# Point defects in crystals that contain hafnium: maximum atomic spin moment and maximum gap near the Fermi level

We ran PW91 calculations in SIESTA 5.4.2 for 8 point defects in crystals that contain hafnium, and the table gives their maximum atomic spin moment and maximum gap near the Fermi level. Before these calculations, the structures were relaxed with PBE.

| crystal | crystal structure | defect | max. spin moment of an atom (μB) | max. gap near the Fermi level (eV) |
|---|---|---|---|---|
| MgHfTa2O8 | C2 | Ta vacancy (site 1 of 2), cell of 23 atoms | 1.1 | 2.75 |
| ZrHf3O8 | P-4m2 | V-doped, cell of 24 atoms | 1.0 | 1.74 |
| Li2HfWO6 | R3 | V-doped, cell of 40 atoms | 0.9 | 2.19 |
| HfSiO4 | I4_1/amd | Si vacancy, cell of 35 atoms | 0.8 | 4.16 |
| ZrHfSi2O8 | I-4 | Si vacancy (site 2 of 2), cell of 59 atoms | 0.7 | 3.26 |
| Zr2HfTiO8 | Pm | Li interstitial, cell of 25 atoms | 0.7 | 3.23 |
| HfZn2SnO6 | R3 | 25% Ag | 0.3 | 1.68 |
| MgHfN2 | I-42d | In-doped, cell of 32 atoms | 0.2 | 2.53 |

The Si vacancy in HfSiO4 tops the table in maximum gap near the Fermi level with 4.16 eV, while HfZn2SnO6 with 25% Ag comes last with 1.68 eV. For these crystals, the maximum atomic spin moment and the maximum gap near the Fermi level show no evident connection.